### On the maximum gap near the Fermi level and change in volume per atom of point defects in crystals that contain carbon

The following table holds calculated maximum gap near the Fermi level and change in volume per atom for 17 point defects in crystals that contain carbon. The calculations used PBEsol and were run in GPAW.

| crystal | crystal structure | defect | max. gap near the Fermi level (eV) | change in volume (%) |
|---|---|---|---|---|
| SrC2S2N2 | C2/c | Ca-doped, cell of 28 atoms | 3.55 | -2.56 |
| SnC | zinc blende | Ga-doped, cell of 32 atoms | 0.88 | -1.23 |
| In2CS | P3m1 | 12.5% Ti, +1% biaxial strain in the (0001) plane | 0.53 | -1.20 |
| VInC2 | Cm | 25% Hf, +1.5% biaxial strain in the (11-20) plane | 0.71 | -0.83 |
| ZrSiC2 | P6_3mc | Nb-doped, +1% biaxial strain in the (0001) plane, cell of 32 atoms | 0.81 | -0.49 |
| SiGe5C6 | P31m | 6.67% Al | 0.30 | 0.14 |
| Si7Ge6C | R3 | Ga-doped, cell of 28 atoms | 0.36 | 0.45 |
| C | I4_1/amd | 3.12% B, −1% biaxial strain in the (001) plane | 3.70 | 0.56 |
| HfSiC2 | P3m1 | Al-doped, cell of 32 atoms | 0.83 | 0.75 |
| Si3PbC4 | P3m1 | Al-doped, cell of 32 atoms | 0.67 | 0.77 |
| Al4C3 | R-3m | Ge-doped, cell of 28 atoms | 0.73 | 0.93 |
| SiC | Amm2 | Li-doped, +3% biaxial strain in the (001) plane, cell of 32 atoms | 0.61 | 1.39 |
| VGaC2 | P6_3mc | 12.5% Hg | 0.22 | 1.68 |
| Si5SnC6 | Cm | Ga-doped, cell of 24 atoms | 0.97 | 1.81 |
| SiGe3C4 | Cm | 16.7% Sb | 2.01 | 1.97 |
| CaCO3 | R-3c | 25% Al | 4.02 | 3.96 |
| GeC | zinc blende | 12.5% P | 0.28 | 7.47 |

Between change in volume per atom and maximum gap near the Fermi level, the values in the table reveal no clear connection. No crystal here exceeds CaCO3 with 25% Al in maximum gap near the Fermi level, and none falls below VGaC2 with 12.5% Hg.